We calculated ionisation energy and minimum direct gap for 11 films with (010) faces. The method was PBE and the program was Quantum ESPRESSO 7.5. The results are collected in the table below.

\begin{tabular}{lrrrr}
\hline
crystal & crystal structure & film & ionisation energy (eV) & minimum direct gap (eV) \\
\hline
PbCO3(010) & Pnma & 7.9 Å & 6.74 & 3.56 \\
ZrO2(010) & P2\_1/c & 10.5 Å & 3.63 & 1.98 \\
GaIn2AsP2(010) & Imm2 & 8.3 Å & 5.02 & 0.94 \\
ZnHg2Te3(010) & Imm2 & 20.6 Å & 4.97 & 0.29 \\
Sc5InN6(010) & Cmmm & 6.8 Å & 3.83 & 0.85 \\
Zn2Cd3Se3S2(010) & Cm & 6.2 Å & 5.77 & 1.69 \\
ZnCd3Te2Se2(010) & Cm & 6.6 Å & 5.45 & 1.49 \\
Al2InAsP2(010) & – & 12 Å, As at the surface & 5.29 & 1.73 \\
Sb2Te2Se(010) & Cm & 4.2 Å & 4.97 & 1.56 \\
Li2AlGaO4(010) & C2/m & 5.8 Å & 6.28 & 3.14 \\
Ca2BrF3(010) & – & 8 Å, Br at the surface & 5.95 & 2.42 \\
\hline
\end{tabular}

The ionisation energy and the minimum direct gap tend to move together. A crystal with a higher ionisation energy usually has a larger minimum direct gap as well. GaIn2AsP2(010) and ZrO2(010) go against this tendency. GaIn2AsP2(010) has the higher ionisation energy of the two (5.02 eV and 3.63 eV), but its minimum direct gap of 0.94 eV is smaller than that of ZrO2(010), which is 1.98 eV. Averaged over the 3 crystals that contain oxygen, the minimum direct gap is 2.89 eV. Averaged over all other crystals, it is 1.37 eV. PbCO3(010) has the largest minimum direct gap in the table, 3.56 eV. At the other end, ZnHg2Te3(010) has the smallest minimum direct gap, 0.29 eV.